The density and volume per atom of crystals of four elements

The following data cover 14 crystals of four elements. Their density and volume per atom were calculated with PBE, using VASP. The column of mean atomic mass follows directly from each formula rather than from the calculations.

```
crystal      structure  density (g/cm³)  mean atomic mass (u)  volume per atom (Å³)
Al2Ga2PN3         Fmm2             4.19                    33                 13.21
Ti8Al4CN3         P2/m             4.21                    34                 13.42
Cs2InTlI4         P2/m             4.35                   137                 52.16
Ga3InAsP3         Amm2             4.45                    61                 22.93
AlGa5SbAs5          P2             4.89                    73                 24.69
Al4GaIn3N8          P1             5.20                    40                 12.66
Na2CuW2O8          P-1             6.05                    47                 12.78
TiNbSi2Ge2          C2             6.17                    57                 15.36
BaMnBiP         I4/mmm             6.45                   108                 27.83
BaSrBi4O12        P2/m             6.61                    70                 17.48
CaZrAu2Sn2         R3m             8.61                   127                 24.50
BaHf2PbO6       P4/mmm             9.09                    80                 14.58
EuLu3Cd2Hg2      P-4m2            10.50                   163                 25.76
Ta2MoCN2          Amm2            12.00                    83                 11.49
```

There is a general tendency for a larger volume per atom to be accompanied by a higher mean atomic mass. Compare TiNbSi2Ge2 with Ta2MoCN2: the volume per atom is 15.36 Å³ for TiNbSi2Ge2 and 11.49 Å³ for Ta2MoCN2, so larger for TiNbSi2Ge2, whereas the mean atomic mass of TiNbSi2Ge2, 57 u, is lower than that of Ta2MoCN2, 83 u. Another exception is found for Ga3InAsP3 and BaHf2PbO6. Of the two, Ga3InAsP3 has the larger volume per atom, at 22.93 Å³ against 14.58 Å³, but its mean atomic mass (61 u) is lower than that of BaHf2PbO6 (80 u). Averaged over the 4 crystals that contain nitrogen, the volume per atom is 12.70 Å³. For the others the mean is 23.81 Å³. AlGa5SbAs5 and CaZrAu2Sn2 have nearly the same volume per atom (24.69 Å³ and 24.50 Å³) but clearly different mean atomic masses (73 u and 127 u). The volume per atom ranges from 11.49 Å³ for Ta2MoCN2 to 52.16 Å³ for Cs2InTlI4.